## The maximum shift of a host atom, outward shift of the neighbours and defect formation energy of point defects in crystals that contain germanium, as calculated

The table below gives the maximum shift of a host atom, outward shift of the neighbours and defect formation energy of 17 point defects in crystals that contain germanium, as calculated with PBE in GPAW 26.7.0.

```
crystal	crystal structure	defect	max. shift of a host atom (Å)	mean outward shift of neighbours (Å)	defect formation energy (eV)
Si5GeN8	R-3m	N vacancy (next to 4 Si), cell of 27 atoms	0.1	0.03	4.8
GeSiC2	R3m	Ge vacancy, cell of 27 atoms	0.2	0.19	4.0
Si2GeC3	P3m1	C vacancy (next to 1 Ge and 3 Si), cell of 23 atoms	0.2	0.04	3.5
Si9Ge5	C2	Si vacancy (site 2 of 5), cell of 27 atoms	0.3	-0.24	3.2
SiGe	Cm	Ge vacancy (site 4 of 6), cell of 35 atoms	0.5	-0.28	3.0
Si5Ge5Sn2	P3m1	Ge vacancy (site 1 of 5), cell of 35 atoms	0.4	-0.25	2.9
Si3Ge5	P-42m	Ge vacancy (next to 4 Ge), −1% biaxial strain in the (001) plane, cell of 31 atoms	0.4	-0.31	2.6
SiGe2	P3m1	Si vacancy (next to 4 Ge), cell of 35 atoms	0.5	-0.31	2.2
Ge3Sn	P3m1	Ge vacancy (site 5 of 6), cell of 31 atoms	0.8	-0.14	1.9
GeBiSbTe4	–	Te vacancy (next to 3 Bi and 3 Ge), sheet, cell of 27 atoms	0.3	-0.07	1.9
Nb3Ge	Pm-3n	Nb vacancy, cell of 31 atoms	0.2	0.00	1.4
Na2Al2SiGe	P4mm	Al vacancy, cell of 23 atoms	0.1	-0.03	1.3
ZnGeP2	I-42d	P-on-Ge antisite, cell of 32 atoms	0.1	-0.04	1.3
Ge3C	P3m1	Ge vacancy (next to 3 C), cell of 35 atoms	0.6	0.43	1.0
NbGe3	Pm-3n	Nb vacancy, cell of 31 atoms	0.1	0.01	0.6
Si2Ge	Cm	Si-on-Ge antisite (site 3 of 4), cell of 36 atoms	0.0	-0.04	-0.1
Si3GeC2	C2	C vacancy (site 2 of 3), cell of 35 atoms	0.5	0.08	-1.5
```

Of all crystals listed, the N vacancy in Si5GeN8 has the highest defect formation energy, at 4.8 eV, and the C vacancy in Si3GeC2 the lowest, at −1.5 eV. In this table, the defect formation energy does not follow the outward shift of the neighbours in any clear way.

The defects are taken as neutral, and their energies refer to atoms exchanged with the pure elements.